This entry collects maximum zone-centre phonon frequency without LO shift, longitudinal speed of sound and minimum optical phonon frequency for 11 crystals of space group P3m1. The values come from PET-OMAD-S calculations carried out in UPET.

| crystal | max. phonon at Γ, no LO shift (cm⁻¹) | longitudinal speed of sound (km/s) | min. optical phonon at Γ (cm⁻¹) |
|---|---|---|---|
| Ag2ICl | 187 | 2.7 | 18.1 |
| TaGe2Sn | 242 | 3.0 | 21.1 |
| Al3Cu3Ir2 | 397 | 4.4 | 24.9 |
| In2BSb2P | 531 | 4.1 | 35.2 |
| Al2BSb3 | 540 | 4.6 | 43.9 |
| Cu2AgIr | 245 | 4.5 | 56.0 |
| GeSn2C | 504 | 4.3 | 57.5 |
| Ge2SnSe2S | 225 | 3.8 | 61.2 |
| Zr3Hf2TiN6 | 560 | 6.8 | 78.1 |
| Sc2CS | 647 | 6.0 | 79.8 |
| HfMoC | 634 | 5.2 | 130.6 |

As a rule, though not always, a higher maximum zone-centre phonon frequency without LO shift comes with a higher longitudinal speed of sound. In2BSb2P does not follow this pattern: its maximum zone-centre phonon frequency without LO shift is higher than that of Cu2AgIr (531 cm⁻¹ against 245 cm⁻¹), yet its longitudinal speed of sound is lower (4.1 km/s against 4.5 km/s).

Whether each of these crystals can actually be made is not settled by such calculations. Some are known only on paper.